The maximum shift of a host atom and outward shift of the neighbours of germanium vacancies in crystals that contain germanium

This table contains 16 germanium vacancies in crystals that contain germanium together with their maximum shift of a host atom and outward shift of the neighbours. None of the values were taken from elsewhere, since I calculated all of them with SevenNet-0 in SevenNet.

```
crystal      crystal structure                                                defect  max. shift of a host atom (Å)  mean outward shift of neighbours (Å)
Ni7PdSi4Ge4                 Pm  Ge vacancy (next to 6 Ni and 2 Si), cell of 31 atoms                           0.15                                 0.015
Si5Ge6Sn                  P3m1            Ge vacancy (site 1 of 6), cell of 35 atoms                           2.24                                -0.651
Ge9Sn                      R3m            Ge vacancy (site 7 of 9), cell of 29 atoms                           0.41                                -0.304
Ti2Pt2SiGe                 R3m                          Ge vacancy, cell of 23 atoms                           0.06                                -0.013
Si4Ge                      R3m            Ge vacancy (site 2 of 2), cell of 29 atoms                           0.29                                -0.283
Si7Ge5                      Cm            Ge vacancy (site 2 of 5), cell of 23 atoms                           0.32                                -0.220
Si2GeO6                     C2                          Ge vacancy, cell of 35 atoms                           0.21                                -0.058
ZrHfGe2O8                I-4m2            Ge vacancy (site 2 of 2), cell of 35 atoms                           0.17                                 0.102
Mg4SiGe                 P4/mmm                          Ge vacancy, cell of 23 atoms                           0.04                                -0.042
Si5Ge7                      C2  Ge vacancy (next to 2 Ge and 2 Si), cell of 35 atoms                           0.35                                -0.298
Si2GeSn3                  P3m1                          Ge vacancy, cell of 23 atoms                           0.37                                -0.359
Si2Ge3Sn                 I-4m2           Ge vacancy (next to 4 Si), cell of 53 atoms                           0.39                                -0.385
Nb3Ge                    Pm-3n                          Ge vacancy, cell of 31 atoms                           0.05                                 0.015
Si5Ge3                      Cm            Ge vacancy (site 2 of 3), cell of 31 atoms                           0.31                                -0.256
ZnGeO3                     R-3                          Ge vacancy, cell of 39 atoms                           0.36                                 0.229
GeBi2Te4                     –                   Ge vacancy, sheet, cell of 27 atoms                           0.27                                -0.019
```

As far as I can see, the outward shift of the neighbours tends to be smaller where the maximum shift of a host atom is larger, with some exceptions. An example that breaks the pattern is the Ge vacancy in ZnGeO3 compared with the Ge vacancy in Si2GeO6. Its maximum shift of a host atom (0.36 Å) is larger than that of the Ge vacancy in Si2GeO6 (0.21 Å), and still its outward shift of the neighbours (0.229 Å) is larger than the -0.058 Å of the Ge vacancy in Si2GeO6. I split the table into the 4 crystals that contain tin and the rest. The first group has a mean maximum shift of a host atom of 0.85 Å, the second one of 0.21 Å.